## The change in volume per atom, substitution energy and distance to the site's neighbours of carbon-doped crystals

This table holds calculated values of the change in volume per atom, substitution energy and distance to the site's neighbours for 13 carbon-doped crystals, obtained with MACE-MPA-0 in MACE.

| crystal | crystal structure | defect | change in volume (%) | substitution energy (eV) | mean distance to neighbours (Å) |
|---|---|---|---|---|---|
| Hf3TiN4 | C2/m | C-doped, cell of 48 atoms | 0.1 | 1.3 | 2.1984 |
| HfN | zinc blende | C-doped, cell of 32 atoms | 0.9 | 1.4 | 2.1440 |
| Al5AsP4 | R3m | C-doped, cell of 30 atoms | -3.2 | 1.7 | 2.0036 |
| Zr2N | P4_2/mnm | C-doped, cell of 24 atoms | 0.6 | 1.9 | 2.2973 |
| Al4SbAs3 | R3m | C-doped, cell of 32 atoms | -3.2 | 2.1 | 2.0191 |
| Ti4SN4O | Cm | C-doped, cell of 30 atoms | -0.5 | 2.8 | 1.9448 |
| Al2InN3 | P6_3mc | C-doped, cell of 36 atoms | 0.4 | 2.8 | 2.0517 |
| Hf3Pb3N8 | Imm2 | C-doped, cell of 28 atoms | 0.5 | 2.9 | 2.2847 |
| BN | wurtzite | C-doped, cell of 36 atoms | 2.2 | 2.9 | 1.5612 |
| ScAlN2 | R-3m | C-doped, cell of 28 atoms | 1.2 | 3.3 | 2.1609 |
| ScAlGa4N6 | Cm | C-doped, cell of 36 atoms | 0.7 | 3.4 | 1.9930 |
| YSc7N8 | P2/m | C-doped, cell of 32 atoms | 1.1 | 3.5 | 2.2992 |
| YSc2N3 | P-3m1 | C-doped, cell of 24 atoms | 1.1 | 3.6 | 2.3714 |

C-doped YSc2N3 has the largest distance to the site's neighbours in the table, 2.3714 Å, and C-doped BN has the smallest, 1.5612 Å. We find no clear connection between the distance to the site's neighbours and the change in volume per atom of these crystals. The distance to the site's neighbours hardly separates C-doped Al4SbAs3 (2.0191 Å) from C-doped ScAlGa4N6 (1.9930 Å), yet their change in volume per atom does: -3.2 % against 0.7 %.

All defects here carry no charge. Their energies assume exchange of atoms with the pure elements.